# Calculated band gaps for a set of crystals of space group Cm that contain nitrogen

Gathered in the table are 8 crystals of space group Cm that contain nitrogen, together with their band gaps as calculated with VASP using rSCAN. Before these calculations, all structures were relaxed using r2SCAN. Only the mean atomic mass is independent of the calculations, being determined by the formula alone.

```
crystal   band gap (eV)  mean atomic mass (u)
Al5InN6            3.18                 27.81
YSc4AlN6           0.53                 31.65
YSc4GaN6           0.69                 35.21
YSc4InN6           0.82                 38.97
Nb3V2N5            0.00                 45.06
TaNb3VN5           0.00                 58.06
W3Mo2N5            0.00                 81.35
Ta4Nb2N3           0.00                105.74
```

- Replacing one element by the next heavier member of its group, as in YSc4AlN6 0.53 eV, YSc4GaN6 0.69 eV, YSc4InN6 0.82 eV, raises the band gap each time.
- On the whole, the mean atomic mass and the band gap move in opposite directions: where the mean atomic mass is higher, the band gap is usually smaller.
- One departure from the trend concerns YSc4InN6 and YSc4AlN6. Although the mean atomic mass of YSc4InN6 is higher, at 38.97 u compared with 31.65 u, its band gap is larger, 0.82 eV against 0.53 eV.
- A mean band gap of 0.00 eV is found for the 3 crystals that contain niobium, whereas the others reach an average of 1.04 eV.